Films with (100) faces compared by maximum atomic spin moment and surface energy

Below are 10 films with (100) faces with their maximum atomic spin moment and surface energy, all computed at the PBEsol level using GPAW.

```
crystal         crystal structure    film  max. spin moment of an atom (μB)  surface energy (J/m²)
MnAs(100)                    Pnma   8.1 Å                              3.09                    2.1
MnAlGe(100)                P4/nmm   9.6 Å                              2.52                    1.7
CoNiCu(100)                  Imm2   6.1 Å                              1.87                    2.5
CeYAg2Se4(100)               C2/m  18.5 Å                              0.86                    0.2
Co4Ni(100)                   C2/m   7.1 Å                              1.82                    2.9
YMnO3(100)                   Pnma   8.4 Å                              3.50                    1.1
FeNi(100)                  P4/nmm   7.3 Å                              2.79                    2.8
MnFeB2(100)                Pmn2_1   5.9 Å                              2.62                    3.5
MnFeGe4(100)                 I422  11.7 Å                              2.71                    1.7
CeCuSb2(100)               P4/nmm   4.3 Å                              0.77                    0.9
```

For these crystals, knowing the surface energy says little about the maximum atomic spin moment. Of all entries, YMnO3(100) has the largest maximum atomic spin moment, at 3.50 μB, and CeCuSb2(100) the smallest, at 0.77 μB.